## Calculated mean nearest-neighbour distance, band gap and density for crystals that contain lithium

Here are calculated values for 12 crystals that contain lithium, covering mean nearest-neighbour distance, band gap and density, obtained with LDA using GPAW. Unlike the other columns, the mean atomic mass is simply worked out from the formula.

```
crystal      structure  mean nearest-neighbour distance (Å)  band gap (eV)  density (g/cm³)  mean atomic mass (u)
Li2SbPO6           R-3                                1.773           2.71            5.078                    26
LiAlO2        I4_1/amd                                1.889           6.22            3.563                    16
Li2O      antifluorite                                1.974           4.88            2.093                    10
LiScO2        I4_1/amd                                2.074           3.88            3.596                    21
LiInO2        I4_1/amd                                2.149           2.08            6.075                    38
Li2S      antifluorite                                2.426           3.13            1.736                    15
LiMgAs    half-Heusler                                2.635           1.25            3.128                    35
Li3Sb         P6_3/mmc                                2.639           0.36            3.209                    36
LiAg         CsCl type                                2.647           0.00            6.666                    57
SrLiP         P6_3/mmc                                2.710           1.15            3.324                    42
LiMgSb    half-Heusler                                2.823           1.09            3.666                    51
LiMg2            P-62m                                3.036           0.00            1.511                    19
```

The mean nearest-neighbour distance spans from 1.773 Å for Li2SbPO6 up to 3.036 Å for LiMg2. There is a general tendency for the band gap to be smaller where the mean nearest-neighbour distance is larger, with some exceptions. One pair that goes against the trend is Li2O and Li2SbPO6. The mean nearest-neighbour distance is 1.974 Å for Li2O and 1.773 Å for Li2SbPO6, while the band gap is 4.88 eV and 2.71 eV, so the band gap of Li2O is larger despite its larger mean nearest-neighbour distance. The band gaps from LDA are generally smaller than what is measured. As is usual for LDA, the volumes are likely slightly too small and the densities therefore slightly too high.